For 8 crystals of space group P4_2/nmc, the mean nearest-neighbour distance and elastic constant C13 given in the table were obtained from r2SCAN+D3(BJ) calculations performed with the unnamed code.

| crystal | mean nearest-neighbour distance (Å) | C13 (GPa) |
|---|---|---|
| MgI2 | 2.74 | 7.95 |
| HgI2 | 2.82 | 10.57 |
| SnS2 | 2.41 | 16.21 |
| CuI2 | 2.53 | 15.85 |
| GeS2 | 2.23 | 12.38 |
| ZnI2 | 2.62 | 8.67 |
| SnTe2 | 2.78 | 16.75 |
| SiS2 | 2.15 | 9.89 |

Comparing the mean nearest-neighbour distance with the elastic constant C13, we find no clear trend in this table. Averaged over the 4 crystals that contain iodine, the elastic constant C13 is 10.76 GPa, compared with 13.81 GPa for the others. In the series SiS2 9.89 GPa, GeS2 12.38 GPa, SnS2 16.21 GPa, in which a single element is replaced by the next one down its group, the elastic constant C13 increases at each step.